## Crystals that contain aluminium: bulk modulus, Young's modulus and maximum zone-centre phonon frequency without LO shift

The calculations cover 11 crystals that contain aluminium. They were run with PET-OMat-S+D3(BJ) in UPET. The table collects the resulting bulk modulus, Young's modulus and maximum zone-centre phonon frequency without LO shift.

```json
[
  {"crystal": "Al2PBrCl2", "structure": "P2/m", "bulk modulus (GPa)": 14.4, "Young's modulus (GPa)": 21, "max. phonon at Γ, no LO shift (cm⁻¹)": 545.0},
  {"crystal": "ScAlCl6", "structure": "R3", "bulk modulus (GPa)": 18.5, "Young's modulus (GPa)": 24, "max. phonon at Γ, no LO shift (cm⁻¹)": 392.7},
  {"crystal": "Al3Se2S", "structure": "Cm", "bulk modulus (GPa)": 29.5, "Young's modulus (GPa)": 44, "max. phonon at Γ, no LO shift (cm⁻¹)": 469.3},
  {"crystal": "Al2SeS", "structure": "P6_3mc", "bulk modulus (GPa)": 32.9, "Young's modulus (GPa)": 48, "max. phonon at Γ, no LO shift (cm⁻¹)": 474.2},
  {"crystal": "InAlSb2", "structure": "P-4m2", "bulk modulus (GPa)": 45.5, "Young's modulus (GPa)": 56, "max. phonon at Γ, no LO shift (cm⁻¹)": 307.9},
  {"crystal": "AlSb", "structure": "zinc blende", "bulk modulus (GPa)": 53.8, "Young's modulus (GPa)": 72, "max. phonon at Γ, no LO shift (cm⁻¹)": 317.4},
  {"crystal": "Al3Ga5Sb6As2", "structure": "Pm", "bulk modulus (GPa)": 54.5, "Young's modulus (GPa)": 75, "max. phonon at Γ, no LO shift (cm⁻¹)": 346.9},
  {"crystal": "Al7Sb3As3P", "structure": "P1", "bulk modulus (GPa)": 66.2, "Young's modulus (GPa)": 91, "max. phonon at Γ, no LO shift (cm⁻¹)": 407.9},
  {"crystal": "AlGa4As4P", "structure": "Cm", "bulk modulus (GPa)": 69.9, "Young's modulus (GPa)": 102, "max. phonon at Γ, no LO shift (cm⁻¹)": 369.2},
  {"crystal": "AlP", "structure": "zinc blende", "bulk modulus (GPa)": 87.9, "Young's modulus (GPa)": 121, "max. phonon at Γ, no LO shift (cm⁻¹)": 442.8},
  {"crystal": "Al2Ga3InN6", "structure": "Cm", "bulk modulus (GPa)": 173.3, "Young's modulus (GPa)": 250, "max. phonon at Γ, no LO shift (cm⁻¹)": 748.1}
]
```

The Young's modulus is highest for Al2Ga3InN6 (250 GPa). It is lowest for Al2PBrCl2 (21 GPa). Sorted by Young's modulus, the crystals stand in exactly the same order as sorted by bulk modulus. Consider the 3 crystals that contain gallium. Their Young's modulus averages 142 GPa. For all other crystals, the average is 60 GPa.